The table below lists the density and volume per atom of 17 crystals of four elements, calculated at the PBE level with VASP.

\begin{tabular}{lrrr}
\hline
crystal & structure & density (g/cm³) & volume per atom (Å³) \\
\hline
TiCoPtRu & Pmmm & 12.254 & 13.65 \\
Ta2WMo3C6 & Cm & 11.645 & 10.76 \\
TiWCN & P3 & 9.775 & 10.95 \\
MnFeCo2Ni4 & P-4m2 & 8.559 & 11.24 \\
VW2Si5Ge & Cm & 8.507 & 13.70 \\
Hf2SiGeS2 & P-4m2 & 8.437 & 17.12 \\
Al2SnPbO6 & R32 & 7.169 & 11.02 \\
VMoSi2Ge2 & F222 & 6.749 & 14.28 \\
AlInAg2O4 & P-1 & 6.604 & 13.25 \\
CoNi2TeO6 & R3 & 6.174 & 10.76 \\
ScNbSn2O6 & P4/mmm & 5.768 & 13.57 \\
Co2Ni2Si7Ge & Fmm2 & 5.236 & 13.33 \\
MgPbB4C4 & P2/m & 4.806 & 11.15 \\
Al5Ga2BN8 & P3m1 & 3.977 & 10.37 \\
ScGaGeS4 & I-4m2 & 3.746 & 19.98 \\
LiVAsO5 & Pnma & 3.724 & 11.86 \\
NaZr2CoH11 & C2/m & 3.382 & 9.02 \\
\hline
\end{tabular}

For this set of crystals, knowing the volume per atom gives little guide to the density. For reference, density is mean atomic mass over volume per atom. Taking u and Å³, the quotient times 1.6605 is the density in g/cm³. The volume per atom hardly differs between MnFeCo2Ni4 and MgPbB4C4 (11.24 Å³, 11.15 Å³), whereas the density does (8.559 g/cm³, 4.806 g/cm³). The volume per atom ranges from 9.02 Å³ for NaZr2CoH11 to 19.98 Å³ for ScGaGeS4. Averaged over the 5 crystals that contain germanium, the volume per atom is 15.68 Å³. For the others the mean is 11.47 Å³.